The table below lists the lattice parameter c and lattice parameter b of 8 crystals of space group Amm2 that contain sulfur, calculated at the HSE06 level with VASP.

| crystal | c (Å) | b (Å) |
|---|---|---|
| ZnCd3Te3S | 12.59 | 8.955 |
| ZnHg3TeSe2S | 12.28 | 8.651 |
| ZnCd3TeSe2S | 12.16 | 8.617 |
| ZnCd3Se3S | 11.98 | 8.467 |
| Mg3ZnTeSe2S | 11.87 | 8.431 |
| Mg4GaInAg2S8 | 11.00 | 8.159 |
| CdCu2SnSe2S2 | 11.19 | 8.126 |
| HfCd2Cu4SnS8 | 10.86 | 7.958 |

In general, a larger lattice parameter c goes along with a larger lattice parameter b in this set. This trend does not hold for every pair, however. Of CdCu2SnSe2S2 and Mg4GaInAg2S8, CdCu2SnSe2S2 has the larger lattice parameter c (11.19 Å against 11.00 Å), yet its lattice parameter b (8.126 Å) is smaller than that of Mg4GaInAg2S8 (8.159 Å).